## Ionisation energy, minimum direct gap and electron affinity of films that contain scandium

I ran 7 films that contain scandium through VASP 6.6.1 at the PW91 level. The table gives their ionisation energy, minimum direct gap and electron affinity. I didn't relax the structures with the method used here. They had been relaxed with PBEsol beforehand.

```
crystal           crystal structure                     film  ionisation energy (eV)  minimum direct gap (eV)  electron affinity (eV)
Sc2AlN3(100)                 Cmc2_1                   10.6 Å                    2.75                      0.9                    1.87
YScN2(010)                     C2/m                    8.3 Å                    2.94                      0.3                    2.66
Sc2Al5N7(110)                     –  11 Å, Sc at the surface                    3.46                      1.7                    1.90
ScAlN2(010)                    C2/m                    4.5 Å                    3.82                      0.5                    3.44
ScInN2(11-20)                  P3m1                    5.3 Å                    4.46                      1.2                    3.54
Sc2GeTe2Se2(010)               Imm2                    8.5 Å                    4.76                      0.7                    4.20
ScAlO3(11-20)                   R3c                   10.1 Å                    6.69                      3.9                    2.77
```

There is a rough trend. A higher ionisation energy mostly comes with a larger electron affinity. It doesn't hold for every pair. ScAlO3(11-20) has an ionisation energy of 6.69 eV and ScInN2(11-20) one of 4.46 eV. Still, the electron affinity of ScAlO3(11-20) (2.77 eV) is smaller than that of ScInN2(11-20) (3.54 eV).